**Band gaps computed for crystals of space group I4/mmm that contain oxygen**

For 16 crystals of space group I4/mmm that contain oxygen, the table reports band gaps as obtained from calculations with LDA. These calculations were carried out in Quantum ESPRESSO. Before these calculations, all structures had been relaxed with PBEsol. The mean atomic mass requires no calculation beyond the formula of each crystal.

```
crystal        mean atomic mass (u)  band gap (eV)
Mg2HgO3                       49.53          0.000
Nb2O5                         37.97          0.975
P2SO2                         25.20          0.000
Sr2MoO4                       47.88          0.000
Sr3Ru2Br2O5                   58.73          0.000
Sr2VO4                        41.45          0.000
Ba4ZrHfTi2O12                 55.34          2.267
Li3SbO4                       25.82          1.815
KLiO                          20.68          1.545
Ta2O5                         63.13          1.565
K2SrNb2O7                     38.64          1.473
Sr2Zr2Ni3O8                   44.12          0.000
Mg2ZnO3                       27.00          2.406
Sr4Sb2O                       87.14          0.879
Mg2CdO3                       34.84          1.103
Zr2N2O                        45.29          1.529
```

The series Mg2ZnO3 2.406 eV, Mg2CdO3 1.103 eV, Mg2HgO3 0.000 eV differs only in one element, taken from successive rows of one group. Along it, the band gap decreases at each step. The mean atomic mass and the band gap do not appear to be related in any clear way in these data. Averaged over the 6 crystals that contain strontium, the band gap is 0.392 eV. For the rest of the table the mean is 1.321 eV. The band gaps reported here come from LDA. They are usually smaller than measured values.